## Band gaps of crystals that contain strontium

The band gaps shown here for 9 crystals that contain strontium were obtained by calculation, with r2SCAN+rVV10 as the method and VASP as the program. The crystal structures were relaxed beforehand with r2SCAN. The mean atomic mass is not a calculated result. It follows directly from the formula.

```
crystal              mean atomic mass (u)  band gap (eV)
Sr3Si6N2O12 (P-3)                   28.32           5.13
Sr2TaAlO6 (P4/mmm)                  47.92           1.42
Sr3P4 (Fdd2)                        55.25           1.09
Sr2PdO3 (Immm)                      54.94           0.52
BaSr2Ge3O9 (P4/mmm)                 44.96           0.49
SrPtGe3 (I4mm)                     100.12           0.00
Sr2NbBiO6 (P4/mmm)                  57.31           0.00
Sr2ZrTaO6 (P4/mmm)                  54.34           0.00
Sr2PbO3 (Immm)                      71.74           0.00
```

The band gap and the mean atomic mass tend to run against each other. Where the band gap is larger, the mean atomic mass is mostly lower. Sr3P4 does not fit this tendency: its band gap is larger than that of BaSr2Ge3O9 (1.09 eV against 0.49 eV), yet its mean atomic mass is higher (55.25 u against 44.96 u). It should be said that such calculations cannot tell us whether each of these crystals can actually be made. Some are known only on paper.